This table holds the formation energy and mean nearest-neighbour distance of 14 crystals that contain titanium, calculated with PBE in VASP 6.6.1. The mean atomic mass column comes straight from the formula, not from the calculations.

| crystal | mean atomic mass (u) | formation energy (eV/atom) | mean nearest-neighbour distance (Å) |
|---|---|---|---|
| TiAl4Mo (Amm2) | 42 | -0.30 | 2.678 |
| Ti2Al2RhRu3 (P4/mmm) | 69 | -0.78 | 2.600 |
| TiNbAl2Cu4 (P4/mmm) | 56 | -0.19 | 2.613 |
| TiNbCo2Si2 (P2_1/m) | 52 | -0.78 | 2.396 |
| Ti3TaNb4Ru8 (P4mm) | 94 | -0.43 | 2.688 |
| Hf2TiC2N (I4mm) | 74 | -1.24 | 2.229 |
| Ba2TiTaO6 (P4/mmm) | 60 | -3.01 | 2.190 |
| Hf2TiVO8 (P-42m) | 49 | -3.08 | 1.914 |
| Hf2TiSnO8 (P-42m) | 54 | -2.88 | 1.984 |
| TiW4 (R-3m) | 157 | -0.10 | 2.731 |
| Hf2Ti3C2N3 (Imm2) | 57 | -1.42 | 2.173 |
| Ti3Al2Mo3C4 (P-3m1) | 44 | -0.56 | 2.225 |
| NaLiTiCoO4 (Cm) | 25 | -2.04 | 2.044 |
| Ti4AlInP2 (P-6m2) | 49 | -0.72 | 2.523 |

As a rule in this table, a higher formation energy goes together with a larger mean nearest-neighbour distance. Ti3Al2Mo3C4 and Ti2Al2RhRu3 go against this. Ti3Al2Mo3C4 has the higher formation energy of the two, -0.56 eV/atom compared with -0.78 eV/atom, but its mean nearest-neighbour distance, 2.225 Å, is smaller than the 2.600 Å of Ti2Al2RhRu3. I get the largest mean nearest-neighbour distance for TiW4, at 2.731 Å, and the smallest mean nearest-neighbour distance for Hf2TiVO8, at 1.914 Å.